## Table: volume per atom and band gap for crystals of two elements

Below are the volume per atom and band gap of 9 crystals of two elements. None of these numbers comes from experiment. They were all calculated in SIESTA 5.4.2 at the PBEsol+D3(BJ) level.

```
crystal     structure  volume per atom (Å³)  band gap (eV)
AlP       zinc blende                 20.26            1.4
LuF3            P-3m1                 13.56            6.7
Mg2Ge    antifluorite                 21.02            0.2
MgTe        rock salt                 25.03            0.4
CdF2           rutile                 15.16            2.8
MgSe        rock salt                 19.89            1.9
Ga2O3            R-3c                  9.73            2.6
MgS         rock salt                 17.01            2.7
Li2O           rutile                  9.09            3.5
```

Now compare volume per atom and band gap. Crystals with a larger volume per atom mostly have a smaller band gap. This is a tendency, not a strict rule. The trend does not hold for every pair. Compare CdF2 with Ga2O3. The volume per atom of CdF2 is 15.16 Å³, that of Ga2O3 is 9.73 Å³. But the band gap of CdF2 is larger, at 2.8 eV against 2.6 eV. Start with the extremes. LuF3 has the largest band gap in the table, at 6.7 eV. Mg2Ge has the smallest, at 0.2 eV.